The 6 crystals of space group C2 that contain platinum in the table below are compared by their density, formation energy and lattice parameter c, which were computed with the unnamed plane-wave code at the PBEsol level.

\begin{tabular}{lrrr}
\hline
crystal & density (g/cm³) & formation energy (eV/atom) & c (Å) \\
\hline
ZrPtSi2Ge2 & 8.4 & -0.2851 & 5.266 \\
AuPtSn6Bi2 & 10.0 & -0.1780 & 6.513 \\
La2AuPt3Si2Sn2 & 10.7 & -0.8011 & 6.331 \\
Pd5PtC2 & 12.1 & 0.1492 & 5.562 \\
Ag3Au2Pt & 15.4 & -0.0288 & 4.958 \\
AgAu2Pt3 & 19.0 & 0.0331 & 4.833 \\
\hline
\end{tabular}

The lattice parameter c and the density appear to be inversely linked, since a larger lattice parameter c generally comes with a lower density in this set. One exception can be seen when comparing La2AuPt3Si2Sn2 with ZrPtSi2Ge2. Although La2AuPt3Si2Sn2 has the larger lattice parameter c (6.331 Å against 5.266 Å), its density of 10.7 g/cm³ is higher than that of ZrPtSi2Ge2, which is 8.4 g/cm³. Of all the crystals in the table, AuPtSn6Bi2 has the largest lattice parameter c at 6.513 Å, while AgAu2Pt3 has the smallest lattice parameter c at 4.833 Å.